For 8 crystals that contain tellurium, the maximum atomic spin moment and Fermi velocity were calculated with SCAN using VASP, and the results are collected in the table below. Structural relaxation was carried out separately, with PBEsol, before the present calculations were run. Mean atomic masses are included for reference. They are fixed by the composition and do not come from the calculations.

```json
[
  {"crystal": "FeTe", "structure": "NiAs type", "mean atomic mass (u)": 91.72, "max. spin moment of an atom (μB)": 2.148, "mean Fermi velocity (×10⁵ m/s)": 3.34},
  {"crystal": "VAgTe2", "structure": "R-3m", "mean atomic mass (u)": 103.50, "max. spin moment of an atom (μB)": 2.285, "mean Fermi velocity (×10⁵ m/s)": 2.15},
  {"crystal": "ZnCoTeO", "structure": "P3m1", "mean atomic mass (u)": 66.98, "max. spin moment of an atom (μB)": 2.356, "mean Fermi velocity (×10⁵ m/s)": 4.33},
  {"crystal": "MnTe", "structure": "rock salt", "mean atomic mass (u)": 91.27, "max. spin moment of an atom (μB)": 4.329, "mean Fermi velocity (×10⁵ m/s)": 7.05},
  {"crystal": "DyScTe2", "structure": "R-3m", "mean atomic mass (u)": 115.66, "max. spin moment of an atom (μB)": 4.348, "mean Fermi velocity (×10⁵ m/s)": 2.50},
  {"crystal": "Eu2TeS", "structure": "R-3m", "mean atomic mass (u)": 115.90, "max. spin moment of an atom (μB)": 6.632, "mean Fermi velocity (×10⁵ m/s)": 1.64},
  {"crystal": "EuTe", "structure": "rock salt", "mean atomic mass (u)": 139.78, "max. spin moment of an atom (μB)": 6.643, "mean Fermi velocity (×10⁵ m/s)": 1.75},
  {"crystal": "GdScTe2", "structure": "R-3m", "mean atomic mass (u)": 114.35, "max. spin moment of an atom (μB)": 6.979, "mean Fermi velocity (×10⁵ m/s)": 4.64}
]
```

The mean atomic mass and the maximum atomic spin moment broadly rise together: entries whose mean atomic mass is higher mostly have a maximum atomic spin moment that is larger too. An exception is FeTe compared with ZnCoTeO: although the mean atomic mass of FeTe is higher (91.72 u against 66.98 u), its maximum atomic spin moment is smaller (2.148 μB against 2.356 μB). In terms of maximum atomic spin moment, GdScTe2 (6.979 μB) and FeTe (2.148 μB) mark the two ends of the range.